Computed minimum direct gaps across crystals that contain nitrogen

Here are calculated values for 6 crystals that contain nitrogen, covering minimum direct gaps, obtained with RPBE using SIESTA 5.4.2. Before these calculations, all structures had been relaxed with PBE. Unlike the other columns, the mean atomic mass is simply worked out from the formula.

| crystal | structure | minimum direct gap (eV) | mean atomic mass (u) |
|---|---|---|---|
| Sc5Al2N7 | R-3m | 1.15 | 27 |
| ScInN2 | R-3m | 1.45 | 47 |
| YSc4Al2InN8 | Cm | 2.48 | 34 |
| Si3N4 | Fd-3m | 3.36 | 20 |
| Li16Ta2N8O | R-3 | 3.56 | 22 |
| Si2N2O | Cmc2_1 | 5.23 | 20 |

The minimum direct gap is largest for Si2N2O, at 5.23 eV, and smallest for Sc5Al2N7, at 1.15 eV. Crystals with a larger minimum direct gap tend to have a lower mean atomic mass, though the trend is not strict.

This does not hold for ScInN2 and Sc5Al2N7: the minimum direct gap of ScInN2 is larger (1.45 eV compared with 1.15 eV), but its mean atomic mass is higher, 47 u against 27 u. For the 3 crystals that contain scandium, the mean minimum direct gap is 1.69 eV. The rest of the table averages 4.05 eV.